Computed estimated Vickers hardness, longitudinal speed of sound and formation energy, crystals that contain indium

The table below lists the estimated Vickers hardness, longitudinal speed of sound and formation energy of 18 crystals that contain indium, which I calculated with PET-OMAD-S in UPET. Mean atomic mass is taken from the formula and is not an output of the runs.

```
crystal        structure  estimated Vickers hardness (GPa)  mean atomic mass (u)  longitudinal speed of sound (km/s)  formation energy (eV/atom)
In4Sb3As           P-43m                               3.1                   112                                 3.5                       −0.09
Al2In2Sb3As           Pm                               3.3                    90                                 3.9                       −0.11
InAlSb2              R3m                               3.8                    96                                 4.0                       −0.08
GaIn3SbAs2P           Pm                               3.8                    90                                 4.0                       −0.17
In6SbAs2P3         P-4m2                               3.8                    88                                 4.1                       −0.16
In4SbAsP2          I-42m                               3.9                    90                                 4.1                       −0.14
In5As4P              R3m                               3.9                    90                                 4.1                       −0.19
Al3InSb4             R3m                               4.0                    85                                 4.2                       −0.10
In3As2P             Imm2                               4.1                    88                                 4.2                       −0.20
In3AsP2           Cmc2_1                               4.2                    80                                 4.4                       −0.20
Al2GaIn2SbAs4         Cm                               4.3                    77                                 4.4                       −0.25
AlIn5As3P3            Pm                               4.4                    77                                 4.5                       −0.24
Ga2InAs2P           Imm2                               4.9                    73                                 4.6                       −0.29
Al3In3AsP5            P1                               5.1                    55                                 5.4                       −0.36
Al3Ga3InAs7           Cm                               5.1                    66                                 4.8                       −0.34
Ga3In2As3N2         Imm2                               6.0                    69                                 4.8                       −0.09
InB7As3P5             Cm                              13.9                    36                                 7.6                       −0.10
InB4P5                Cm                              14.0                    31                                 8.2                       −0.19
```

As a rule in this table, a higher longitudinal speed of sound goes together with a higher estimated Vickers hardness. I note Al3In3AsP5 against Ga3In2As3N2 as an exception: the longitudinal speed of sound is 5.4 km/s vs. 4.8 km/s, so the longitudinal speed of sound of Al3In3AsP5 is higher, while its estimated Vickers hardness, 5.1 GPa, is lower than the 6.0 GPa I get for Ga3In2As3N2. InB4P5 has the highest estimated Vickers hardness in the table, 14.0 GPa, and In4Sb3As has the lowest estimated Vickers hardness, 3.1 GPa.